Calculated density and volume per atom for elemental crystals

This table gathers the density and volume per atom of 6 elemental crystals, all computed at the PBEsol level with the unnamed code.

```
crystal      density (g/cm³)  volume per atom (Å³)
Pt (P-6m2)              21.5                 15.08
Pt (Pm-3n)              20.8                 15.58
In (R-3m)                7.4                 25.62
As (I4/mmm)              6.6                 18.90
Ga (C2/c)                6.5                 17.92
N (P4_332)               3.2                  7.32
```

Knowing the density of one of these crystals says little about its volume per atom. The density of a crystal equals its mean atomic mass divided by its volume per atom. With the mass in u and the volume in Å³, multiplying the quotient by 1.6605 gives the density in g/cm³. The spread in volume per atom is bounded by N, at 7.32 Å³, and In, at 25.62 Å³.